## Band gaps of crystals that contain silicon

We start from a table of 8 crystals that contain silicon. The columns give the band gaps, which were obtained from HSE06 calculations run in VASP 6.6.1. All crystal structures were first relaxed with rev-vdW-DF2, and the calculations were then done on those structures. The mean atomic mass listed here follows from the formula and does not depend on the calculations.

```
crystal            band gap (eV)  mean atomic mass (u)
Si2Te5SeC (P3m1)            0.00                  87.2
SiC (P6_3mc)                2.97                  20.0
SiC (zinc blende)           2.26                  20.0
SiSe2 (P6_3/mmc)            0.00                  62.0
SiC (P6_3/mmc)              1.41                  20.0
SiSe2 (Pa-3)                0.00                  62.0
SiC (P-6m2)                 2.38                  20.0
SiC (wurtzite)              3.19                  20.0
```

Among the crystals, 3 contain selenium. Their band gap averages 0.00 eV, and that of the other crystals averages 2.44 eV. Comparing the columns, crystals with a larger band gap mostly have a lower mean atomic mass.